**Electron affinity, minimum direct gap and ionisation energy for a set of films that contain arsenic**

Calculations with PBE, carried out in SIESTA 5.4.2, yielded the electron affinity, minimum direct gap and ionisation energy of the 9 films that contain arsenic shown in the table. The structures used had been relaxed beforehand with PBEsol.

```
crystal           crystal structure    film  electron affinity (eV)  minimum direct gap (eV)  ionisation energy (eV)
Al2GaAsP2(11-20)               P3m1   3.9 Å                    3.54                     2.16                    5.57
AlAs(11-20)                wurtzite  12.0 Å                    3.69                     1.68                    5.32
GaAlAs2(11-20)                  R3m   8.0 Å                    4.00                     1.56                    5.10
In2AsP(11-20)                   R3m   8.5 Å                    3.75                     1.25                    5.00
In3As2P(11-20)                 P3m1   8.5 Å                    3.79                     1.16                    4.95
ZnPtAs2(11-20)                  R3m   4.0 Å                    4.48                     0.70                    4.88
Ga3Sb2As(11-20)                P3m1   4.2 Å                    3.59                     1.53                    4.82
In3AsPN(11-20)                 P3m1   6.0 Å                    4.26                     0.70                    4.72
In2SbAs(11-20)                  R3m   8.9 Å                    3.74                     0.88                    4.62
```

Values of electron affinity extend from 3.54 eV, calculated for Al2GaAsP2(11-20), up to 4.48 eV, calculated for ZnPtAs2(11-20). A larger minimum direct gap is in general accompanied by a smaller electron affinity. One departure is seen for GaAlAs2(11-20), whose minimum direct gap of 1.56 eV is larger than the 0.88 eV of In2SbAs(11-20), while its electron affinity of 4.00 eV is larger than the 3.74 eV of In2SbAs(11-20).